For each of 9 crystals that contain hafnium, we calculated the Poisson's ratio, formation energy, transverse speed of sound and Young's modulus with PBEsol, using the unnamed code, and the results are collected in the table below.

```
crystal    structure  Poisson's ratio  formation energy (eV/atom)  transverse speed of sound (km/s)  Young's modulus (GPa)
Hf2Nb2C3      I4/mmm             0.26                      −0.692                              3.60                    343
YHf2B6          R-3m             0.13                      −0.911                              4.97                    508
HfV3N4        P4/mmm             0.27                      −1.269                              4.31                    406
Hf3CdN4        Pm-3m             0.25                      −1.292                              3.47                    375
ZrHfN         Pmn2_1             0.29                      −1.365                              3.06                    245
ZrHf2WN4        P3m1             0.29                      −1.389                              3.29                    361
Hf2TiVN4      I4/mmm             0.24                      −1.648                              4.05                    418
Hf2CO           R-3m             0.27                      −1.824                              3.02                    309
SrHf2PbO6     P4/mmm             0.27                      −2.958                              3.27                    242
```

At one end of the range is YHf2B6, whose transverse speed of sound is highest in the table at 4.97 km/s, and at the other end is Hf2CO, whose transverse speed of sound is lowest, at 3.02 km/s. A higher transverse speed of sound and a higher Young's modulus tend to go together in these crystals, even if not every crystal fits the pattern. Not every pair follows this pattern. Compare SrHf2PbO6 and Hf2CO: SrHf2PbO6 has the higher transverse speed of sound, 3.27 km/s to 3.02 km/s, and still its Young's modulus, 242 GPa, is lower than the 309 GPa of Hf2CO.